# Crystals that contain fluorine, computed density and volume per atom

The table lists density and volume per atom for 12 crystals that contain fluorine, calculated with PBE in VASP. Atomic masses were taken from the formulas. They are not calculation output.

```
crystal            density (g/cm³)  mean atomic mass (u)  volume per atom (Å³)
Be2F (P-42_1m)                1.78                 12.34                 11.54
NaBeF3 (Pmc2_1)               1.97                 17.80                 15.01
LiF (Pc)                      2.09                 12.97                 10.30
Na3F4 (Im-3m)                 2.69                 20.71                 12.80
Be3CdF (P4/mmm)               3.80                 31.69                 13.86
Y3Si2F (P4mm)                 4.23                 56.98                 22.38
Zr3MoF (Pm-3m)                5.05                 77.72                 25.57
SnF (P1)                      5.36                 68.85                 21.35
Cd3F (Cu3Au type)             7.10                 89.06                 20.83
HoAuF4 (R3m)                  7.81                 72.98                 15.52
Lu3F2 (Pm-3m)                 8.12                112.58                 23.02
HfTa4F (F-43m)               12.63                153.55                 20.19
```

A higher mean atomic mass generally goes with a higher density, though not in every case. An exception: NaBeF3 has a higher mean atomic mass than LiF (17.80 u, 12.97 u), while its density of 1.97 g/cm³ is lower than the 2.09 g/cm³ of LiF. The volume per atom of NaBeF3 is 15.01 Å³, compared with 10.30 Å³ for LiF. This is why NaBeF3 ends up less dense although its atoms are heavier. Density is mean atomic mass over volume per atom. Mean density: 2.52 g/cm³ for the 3 crystals that contain beryllium, 6.12 g/cm³ for the rest.